Lattice parameter a and Fermi velocity of crystals of the CsCl type

The table lists lattice parameter a and Fermi velocity for 7 crystals of the CsCl type. All values were calculated with r2SCAN in GPAW.

| crystal | a (Å) | mean Fermi velocity (×10⁵ m/s) |
|---|---|---|
| NbRu | 3.163 | 3.23 |
| TiAu | 3.262 | 3.63 |
| TiPd | 3.159 | 3.81 |
| HfIn | 3.505 | 4.19 |
| ZnRh | 3.000 | 5.88 |
| LuHg | 3.624 | 6.81 |
| ZnPd | 3.040 | 7.01 |

In this table, lattice parameter a and Fermi velocity show no clear relation. LuHg has the largest lattice parameter a in the table, 3.624 Å. ZnRh has the smallest, 3.000 Å.